**Numerical experiment: density of states near the Fermi level, degree of spin polarisation near the Fermi level and volume per atom of crystals of space group I4mm that contain oxygen**

The table lists the density of states near the Fermi level, degree of spin polarisation near the Fermi level and volume per atom of 9 crystals of space group I4mm that contain oxygen, all calculated with PBE in VASP.

```
crystal   DOS within 0.2 eV of the Fermi level (states/eV per atom)  degree of spin polarisation (%)  volume per atom (Å³)
SmYCuO4                                                       0.761                               88                12.896
KLaCrO4                                                       0.704                              100                13.315
CuSnO2                                                        0.579                                8                16.167
BaSrIrO4                                                      0.564                                6                15.065
NaYVO4                                                        0.509                               88                11.786
BaSrRhO4                                                      0.505                               47                14.913
NaLaVO4                                                       0.500                               87                12.631
SrCaRuO4                                                      0.471                                9                13.333
LaYMnO4                                                       0.359                               64                13.102
```

The volume per atom and the degree of spin polarisation near the Fermi level broadly run against each other: crystals whose volume per atom is larger mostly have a lower degree of spin polarisation near the Fermi level. A departure from this is found for KLaCrO4 and NaLaVO4. Although the volume per atom of KLaCrO4 is larger (13.315 Å³ versus 12.631 Å³), its degree of spin polarisation near the Fermi level is higher (100 % versus 87 %).